This table gives the maximum shift of a host atom, outward shift of the neighbours and maximum gap near the Fermi level of 8 point defects in crystals that contain oxygen. The figures were calculated, using r2SCAN within the unnamed code.

| crystal | crystal structure | defect | max. shift of a host atom (Å) | mean outward shift of neighbours (Å) | max. gap near the Fermi level (eV) |
|---|---|---|---|---|---|
| BiFeO3 | R3c | Bi vacancy, cell of 29 atoms | 0.3 | 0.264 | 0.3 |
| TaNbAl2O8 | Pnc2 | Al vacancy (site 2 of 2), cell of 47 atoms | 0.3 | 0.162 | 2.6 |
| NbAlO4 | Pbcn | Nb-on-Al antisite, cell of 48 atoms | 0.3 | 0.124 | 2.5 |
| Al3GaO6 | Cm | Al vacancy (site 2 of 3), cell of 29 atoms | 0.2 | 0.086 | 3.4 |
| PbTiO3 | P2_1/m | O vacancy (2-fold site), cell of 29 atoms | 0.4 | 0.041 | 1.7 |
| TaGa2SbO8 | Cmmm | O vacancy (next to 1 Ga, 1 Sb and 1 Ta), cell of 23 atoms | 0.4 | −0.009 | 2.0 |
| AlGaO3 | R-3 | Al-on-Ga antisite, cell of 40 atoms | 0.1 | −0.050 | 5.1 |
| Ba2TaBiO6 | R-3 | O vacancy, cell of 39 atoms | 0.6 | −0.080 | 1.8 |

As a general trend, a crystal with a larger maximum shift of a host atom tends to have a smaller maximum gap near the Fermi level. The trend does not hold for the O vacancy in TaGa2SbO8 and the Bi vacancy in BiFeO3. Although the maximum shift of a host atom of the O vacancy in TaGa2SbO8 is larger (0.4 Å against 0.3 Å), its maximum gap near the Fermi level of 2.0 eV is larger than the 0.3 eV of the Bi vacancy in BiFeO3. The maximum gap near the Fermi level ranges from 0.3 eV for the Bi vacancy in BiFeO3 up to 5.1 eV for the Al-on-Ga antisite in AlGaO3.